### Volume per atom and density of crystals of space group Cmcm

Calculations with r2SCAN+rVV10 in the unnamed plane-wave code give the volume per atom and density of the 9 crystals of space group Cmcm shown in the table. The mean atomic mass follows from the formula alone and is not computed.

```json
[
  {"crystal": "Si2Te", "volume per atom (Å³)": 25.9, "mean atomic mass (u)": 61.3, "density (g/cm³)": 3.9},
  {"crystal": "NbS2", "volume per atom (Å³)": 19.8, "mean atomic mass (u)": 52.3, "density (g/cm³)": 4.4},
  {"crystal": "Na9Pb4", "volume per atom (Å³)": 28.6, "mean atomic mass (u)": 79.7, "density (g/cm³)": 4.6},
  {"crystal": "SrNiO2", "volume per atom (Å³)": 13.6, "mean atomic mass (u)": 44.6, "density (g/cm³)": 5.4},
  {"crystal": "Ge2Te", "volume per atom (Å³)": 27.8, "mean atomic mass (u)": 91.0, "density (g/cm³)": 5.4},
  {"crystal": "Sn2Te", "volume per atom (Å³)": 36.2, "mean atomic mass (u)": 121.7, "density (g/cm³)": 5.6},
  {"crystal": "SrBiClO2", "volume per atom (Å³)": 19.5, "mean atomic mass (u)": 72.8, "density (g/cm³)": 6.2},
  {"crystal": "MoSi2", "volume per atom (Å³)": 13.5, "mean atomic mass (u)": 50.7, "density (g/cm³)": 6.2},
  {"crystal": "Pb3TeS2", "volume per atom (Å³)": 29.0, "mean atomic mass (u)": 135.6, "density (g/cm³)": 7.7}
]
```

Crystals with a higher mean atomic mass tend to have a larger volume per atom as well. Compare Ge2Te and Na9Pb4: the mean atomic mass is 91.0 u for Ge2Te and 79.7 u for Na9Pb4, so Ge2Te has the higher mean atomic mass. Its volume per atom, however, is smaller: 27.8 Å³ against 28.6 Å³.

The series Si2Te 25.9 Å³, Ge2Te 27.8 Å³, Sn2Te 36.2 Å³ varies only one element down a group of the periodic table. The volume per atom rises at every step. Reading down the volume per atom column, the largest value is that of Sn2Te, 36.2 Å³, and the smallest value is that of MoSi2, 13.5 Å³. The mean volume per atom is 29.7 Å³ over the 4 crystals that contain tellurium and 19.0 Å³ over the rest.